### Comparison of minimum direct gaps across crystals that contain antimony

The table lists the minimum direct gaps of 8 crystals that contain antimony, calculated with PBE in ABINIT. The geometries come from an earlier relaxation with LDA. Mean atomic mass is determined by the formula and was not calculated.

```
crystal	structure	mean atomic mass (u)	minimum direct gap (eV)
AlGa2InSb4	Cm	96.04	0.219
GaAlSb2	P3m1	85.06	0.276
Ga3SbAsP	Imm2	72.80	0.462
Al2InSb2As	I-4m2	81.20	0.478
B3SbAsP	Imm2	43.35	0.537
AlSb	wurtzite	74.37	1.058
Al3SbAsP	Imm2	51.43	1.224
TaSbO5	Pm	54.67	2.294
```

Of all entries, TaSbO5 has the largest minimum direct gap, at 2.294 eV. AlGa2InSb4 has the smallest, at 0.219 eV. Crystals with a higher mean atomic mass tend to have a smaller minimum direct gap. Compare TaSbO5 and B3SbAsP. The mean atomic mass is higher for TaSbO5 (54.67 u) than for B3SbAsP (43.35 u), while the minimum direct gap is larger for TaSbO5 (2.294 eV) than for B3SbAsP (0.537 eV). Crystals that contain gallium, 3 in number, show a mean minimum direct gap of 0.319 eV, while the others show 1.118 eV.